Using UPET 0.3.1 with PET-OMat-S, we computed the minimum optical phonon frequency and volume per atom of 16 crystals of space group Cmcm. The table gives the values.

| crystal | min. optical phonon at Γ (cm⁻¹) | volume per atom (Å³) |
|---|---|---|
| TiHS2 | −702.25 | 15.34 |
| TaSbO5 | −144.63 | 18.78 |
| SrPdS2O | −129.61 | 19.17 |
| Ta2WGe3 | −84.66 | 17.51 |
| Co6Ir | −77.66 | 12.28 |
| Ta2WSi3 | −59.90 | 16.32 |
| Na2WO4 | 25.59 | 16.05 |
| Na2SO4 | 27.09 | 12.98 |
| Na2MoO4 | 40.82 | 15.61 |
| Na2CrO4 | 43.83 | 14.32 |
| Na2FeO4 | 45.37 | 14.18 |
| BaCu2S3 | 49.14 | 20.96 |
| ScZnAu | 57.69 | 18.49 |
| LaSi | 99.27 | 25.80 |
| Li2NiAs2 | 107.31 | 16.67 |
| Ta2AlC3 | 110.41 | 10.83 |

Sorting the crystals by volume per atom did not bring the minimum optical phonon frequency into any clear order. The table gave imaginary frequencies with a minus sign. Where these occurred, the structure in this form was not stable.